# Crystals that contain hydrogen and their electronic permittivity and band gap

We calculated the electronic permittivity and band gap of 9 crystals that contain hydrogen with LDA, using Quantum ESPRESSO 7.5, and collected the results in the table. The crystal structures were relaxed beforehand with another method, PBEsol.

```
crystal  structure  electronic relative permittivity  band gap (eV)
BaH2      fluorite                              4.05           0.87
BaH2      P6_3/mmc                              5.51           1.51
CsH      rock salt                              3.39           1.88
RbH      rock salt                              3.05           2.49
CsKHCl        P4mm                              2.69           2.58
LiH      rock salt                              4.87           2.59
KH       rock salt                              2.92           3.06
CsKH2F4       I422                              2.06           6.20
CsHF2       I4/mcm                              2.18           6.32
```

Compare the band gap and electronic permittivity columns: a larger band gap tends to go with a lower electronic permittivity. Not every pair follows this. For LiH and CsH the band gap is 2.59 eV and 1.88 eV, and the electronic permittivity is 4.87 and 3.39, so LiH has the larger band gap but the higher electronic permittivity. For CsKHCl the band gap is 2.58 eV and the electronic permittivity 2.69. For LiH these are 2.59 eV and 4.87: nearly the same band gap, clearly different electronic permittivity.